Films with (001) faces that contain oxygen: ionisation energy, minimum direct gap and electron affinity

The table below holds ionisation energy, minimum direct gap and electron affinity for 7 films with (001) faces that contain oxygen. All values were calculated with PW91 using SIESTA.

```json
[
  {"crystal": "Lu2Sc2SeO5(001)", "crystal structure": "–", "film": "12 Å, Se at the surface", "ionisation energy (eV)": 4.8, "minimum direct gap (eV)": 0.436, "electron affinity (eV)": 4.366},
  {"crystal": "Mg2ZnO3(001)", "crystal structure": "Immm", "film": "9.1 Å", "ionisation energy (eV)": 4.1, "minimum direct gap (eV)": 1.378, "electron affinity (eV)": 2.723},
  {"crystal": "TiO2(001)", "crystal structure": "P4_2/mnm", "film": "7.4 Å", "ionisation energy (eV)": 5.5, "minimum direct gap (eV)": 1.550, "electron affinity (eV)": 4.051},
  {"crystal": "Lu2Sc2SO5(001)", "crystal structure": "–", "film": "12 Å, S at the surface", "ionisation energy (eV)": 5.6, "minimum direct gap (eV)": 1.594, "electron affinity (eV)": 4.052},
  {"crystal": "BaO2(001)", "crystal structure": "I4/mmm", "film": "10.4 Å", "ionisation energy (eV)": 4.2, "minimum direct gap (eV)": 2.536, "electron affinity (eV)": 1.661},
  {"crystal": "MgO(001)", "crystal structure": "rock salt", "film": "10.5 Å", "ionisation energy (eV)": 5.1, "minimum direct gap (eV)": 3.797, "electron affinity (eV)": 1.313},
  {"crystal": "LuScO3(001)", "crystal structure": "–", "film": "12 Å, O at the surface", "ionisation energy (eV)": 5.9, "minimum direct gap (eV)": 3.866, "electron affinity (eV)": 2.079}
]
```

Crystals with a larger minimum direct gap mostly have a smaller electron affinity. Lu2Sc2SO5(001) and Mg2ZnO3(001) go against the trend. Minimum direct gap: 1.594 eV and 1.378 eV. Electron affinity: 4.052 eV and 2.723 eV, so the electron affinity of Lu2Sc2SO5(001) is larger. Of all entries, LuScO3(001) has the largest minimum direct gap and Lu2Sc2SeO5(001) the smallest (3.866 eV and 0.436 eV).